## Calculated minimum direct gap, effective electron mass and effective hole mass for crystals that contain sulfur

This table gathers the minimum direct gap, effective electron mass and effective hole mass of 10 crystals that contain sulfur, all computed at the r2SCAN level with Quantum ESPRESSO 7.5. The geometries were not optimised in these calculations but taken from an earlier relaxation with PBEsol.

| crystal | structure | minimum direct gap (eV) | electron mass (mₑ) | hole mass (mₑ) |
|---|---|---|---|---|
| LiAuH2S2 | Pm | 0.960 | 0.3 | 0.38 |
| B2CS | R3m | 3.333 | 0.4 | 0.39 |
| ZnS | zinc blende | 2.730 | 0.2 | 0.40 |
| ZnS | P6_3mc | 2.770 | 0.2 | 0.44 |
| ZnSiCS | P3m1 | 2.466 | 0.4 | 0.56 |
| CaZn2Cd3S6 | P3m1 | 1.872 | 0.2 | 0.62 |
| ZnHgS2 | P2 | 0.866 | 0.1 | 0.74 |
| Na3AgS2 | Ibam | 3.026 | 0.4 | 1.28 |
| BaPS3 | P2_1/c | 3.472 | 1.2 | 1.31 |
| CsNaS | P4/nmm | 3.183 | 0.6 | 1.31 |

A larger effective electron mass usually goes along with a larger minimum direct gap, although the pattern is not strict. The tendency does not hold everywhere. For LiAuH2S2, the effective electron mass is 0.3 mₑ, above the 0.2 mₑ of ZnS (zinc blende), but the minimum direct gap of LiAuH2S2, 0.960 eV, is smaller than that of ZnS (zinc blende), 2.730 eV. The largest minimum direct gap in the table belongs to BaPS3 (3.472 eV), the smallest to ZnHgS2 (0.866 eV).